**Data for crystals that contain hafnium: volume per atom, density of states near the Fermi level and formation energy**

This table contains calculated volume per atom, density of states near the Fermi level and formation energy for 8 crystals that contain hafnium. Method: r2SCAN+D3(BJ)-ATM. Code: unnamed code.

| crystal | structure | volume per atom (Å³) | DOS within 0.2 eV of the Fermi level (states/eV per atom) | formation energy (eV/atom) |
|---|---|---|---|---|
| HfTaSeS3 | P3m1 | 21.7 | 0.4 | -1.4646 |
| HfAl | WC type | 19.2 | 1.0 | -0.2019 |
| Sr2HfNbO6 | P4/mmm | 13.5 | 0.2 | -3.3672 |
| HfTaNbC3 | I4mm | 11.5 | 0.3 | -0.8754 |
| HfTiCN | P3m1 | 11.3 | 0.5 | -0.9282 |
| HfWCN | P3m1 | 11.1 | 0.4 | -0.7172 |
| HfMoCN | P3m1 | 11.1 | 0.4 | -0.7246 |
| HfTiN2 | Pmmn | 10.5 | 0.3 | -1.8692 |

- The table shows a broad positive relation between density of states near the Fermi level and formation energy: a higher density of states near the Fermi level usually accompanies a higher formation energy.
- A deviation: HfTaSeS3 has density of states near the Fermi level 0.4 states/eV per atom and formation energy -1.4646 eV/atom, while HfTaNbC3 has density of states near the Fermi level 0.3 states/eV per atom and formation energy -0.8754 eV/atom. Although the density of states near the Fermi level of HfTaSeS3 is higher, its formation energy is lower.
- No crystal in the table exceeds HfAl in formation energy (-0.2019 eV/atom), and none falls below Sr2HfNbO6 (-3.3672 eV/atom).